Computed maximum atomic spin moment and maximum gap near the Fermi level for a set of point defects in crystals that contain aluminium

The following table gives 11 point defects in crystals that contain aluminium together with their maximum atomic spin moment and maximum gap near the Fermi level, as obtained from HSE06+D3(BJ) calculations run in VASP 6.6.1. The structures themselves come from an earlier relaxation with PBE, not from the method used for the properties.

| crystal | crystal structure | defect | max. spin moment of an atom (μB) | max. gap near the Fermi level (eV) |
|---|---|---|---|---|
| MgAlGaO4 | R3m | 25% N | 0.72 | 1.1 |
| AlInCu2O4 | Pnnm | In vacancy, cell of 31 atoms | 0.41 | 0.8 |
| AlGaS3 | C2/m | Ga vacancy, cell of 29 atoms | 0.40 | 1.2 |
| AlCl3 | – | 25% Ge, sheet | 0.29 | 3.7 |
| InAlN2 | Pmc2_1 | Cd-doped, +0.8% biaxial strain in the (001) plane, cell of 32 atoms | 0.28 | 1.4 |
| AlN | zinc blende | 12.5% Zn | 0.18 | 3.6 |
| AlInAsP | P3m1 | In vacancy, cell of 35 atoms | 0.13 | 0.8 |
| AlGa5As6 | R3 | Al vacancy, cell of 47 atoms | 0.09 | 0.7 |
| AlInS3 | R-3 | 12.5% Cd | 0.09 | 2.0 |
| Al2AsP | R3m | P vacancy, cell of 27 atoms | 0.06 | 1.3 |
| AlGa2SbAs2 | Cm | As-on-Al antisite (site 1 of 2), cell of 36 atoms | 0.00 | 0.6 |

In this table the maximum gap near the Fermi level and the maximum atomic spin moment show no clear relation to each other. The 4 crystals that contain arsenic have a mean maximum atomic spin moment of 0.07 μB, while the rest average 0.34 μB.